**Band gap and effective electron mass of crystals that contain cadmium**

For 14 crystals that contain cadmium we computed the band gap and effective electron mass with PBE+D3(BJ) in GPAW, and the results are collected in the table. We did not relax the structures with the same method. They had been relaxed with PBEsol before these calculations.

```
crystal	band gap (eV)	electron mass (mₑ)
ZnCdC2O6 (R-3)	3.37	0.7
CdCO3 (R-3c)	2.89	0.6
Ga2CdSe4 (I-4)	1.49	0.1
Mg6Cd2Se3S5 (P3m1)	1.43	0.2
Cd2SiGeN4 (P2_1)	1.41	0.2
CdGeH2O4 (Pm)	1.33	0.3
Be2Cd2TeSe3 (P3m1)	1.19	0.1
MgZn2CdSe4 (P3m1)	1.03	0.1
Mg2Cd2TeSe3 (P3m1)	1.00	0.1
Zn6CdHgS8 (P3m1)	0.91	0.2
Cd2SeS (P-4m2)	0.80	0.1
ZnCd3Se4 (P3m1)	0.67	0.1
CdSe (wurtzite)	0.65	0.1
Zn2Cd2TeSe3 (P3m1)	0.61	0.1
```

In the band gap column the two ends are ZnCdC2O6 and Zn2Cd2TeSe3: ZnCdC2O6 has the largest band gap with 3.37 eV, and Zn2Cd2TeSe3 the smallest band gap with 0.61 eV. Most crystals with a larger effective electron mass also show a larger band gap, but this holds as a tendency rather than a rule. The tendency does not hold for Zn6CdHgS8 and Ga2CdSe4. The effective electron mass of Zn6CdHgS8 is larger, 0.2 mₑ compared with 0.1 mₑ, but its band gap, 0.91 eV, is smaller than that of Ga2CdSe4, 1.49 eV. For the 3 crystals that contain oxygen, the band gap averages 2.53 eV, compared with 1.02 eV for all the others.